## Computed elastic constant C12, minimum optical phonon frequency and elastic constant C13 across crystals that contain ruthenium

I run PBEsol calculations in the unnamed code for 14 crystals that contain ruthenium, and the table shows the resulting elastic constant C12, minimum optical phonon frequency and elastic constant C13.

| crystal | C12 (GPa) | min. optical phonon at Γ (cm⁻¹) | C13 (GPa) |
|---|---|---|---|
| CoRu (P4/mmm) | 140 | 176.3 | 225 |
| Fe7Ru (P-6m2) | 198 | 158.7 | 173 |
| Al4Co2CuRu (I4/mmm) | 95 | 148.1 | 147 |
| Al3Ru4Mo (I4/mmm) | 161 | 143.3 | 165 |
| ZnNiRu2 (P4/mmm) | 208 | 127.4 | 210 |
| Al3Rh2Ru (P4/mmm) | 131 | 121.3 | 134 |
| Al5CuRuW (P4/mmm) | 142 | 110.7 | 98 |
| Ru2Ge3 (I4/mmm) | 207 | 101.6 | 124 |
| Ti2TaRu3 (P4/mmm) | 147 | 94.8 | 183 |
| NiPd2RuGe2 (P-4m2) | 169 | 81.8 | 162 |
| TiNb2Ru3 (P-3m1) | 225 | 72.3 | 197 |
| CuAg2Ru (P3m1) | 161 | 57.2 | 101 |
| Hf2RuC (P6_3/mmc) | 106 | 42.5 | 138 |
| ThRu3Si2 (P6/mmm) | 106 | -52.4 | 178 |

Sorting by elastic constant C13 does not bring the minimum optical phonon frequency into any clear order in this set. Of all the crystals here, CoRu comes out with the highest minimum optical phonon frequency (176.3 cm⁻¹), while ThRu3Si2 has the lowest (-52.4 cm⁻¹).

The negative values in the table mark imaginary frequencies, and an imaginary frequency shows that the structure isn't stable in this form.